### Table of maximum gap near the Fermi level, maximum shift of a host atom and defect formation energy for point defects in crystals that contain lithium

This table covers 7 point defects in crystals that contain lithium. Listed are maximum gap near the Fermi level, maximum shift of a host atom and defect formation energy, calculated at the PBE level with SIESTA.

```
crystal     crystal structure                                                               defect  max. gap near the Fermi level (eV)  max. shift of a host atom (Å)  defect formation energy (eV)
LiH2BrO                  Cmcm                                     O interstitial, cell of 41 atoms                                 2.5                           0.53                          0.54
LiBr                rock salt                                         Br vacancy, cell of 53 atoms                                 3.2                           0.07                          0.98
Li16Nb2N8O                R-3                                    Cu interstitial, cell of 28 atoms                                 2.2                           1.13                          3.86
LiHF2                    R-3m  H vacancy, −2% biaxial strain in the (0001) plane, cell of 31 atoms                                 6.9                           0.12                          3.96
KLiTe                  P4/nmm  Te vacancy, −1% biaxial strain in the (001) plane, cell of 23 atoms                                 1.1                           0.15                          4.29
LiNbF6                    R-3                                         Li vacancy, cell of 31 atoms                                 5.1                           0.07                          7.79
Li3VO4                 Pmn2_1                                   Li-on-V antisite, cell of 32 atoms                                 2.2                           1.60                         10.39
```

The 3 entries that contain oxygen have an average maximum shift of a host atom of 1.09 Å, compared with 0.10 Å for all other entries. Maximum shift of a host atom and maximum gap near the Fermi level tend to move in opposite directions: where maximum shift of a host atom is larger, maximum gap near the Fermi level is usually smaller. The Cu interstitial in Li16Nb2N8O and the Te vacancy in KLiTe run against this tendency. The Cu interstitial in Li16Nb2N8O has the larger maximum shift of a host atom, 1.13 Å against 0.15 Å, yet its maximum gap near the Fermi level is larger: 2.2 eV against 1.1 eV. The defects carry no charge. Atoms removed or added are exchanged with the pure elements.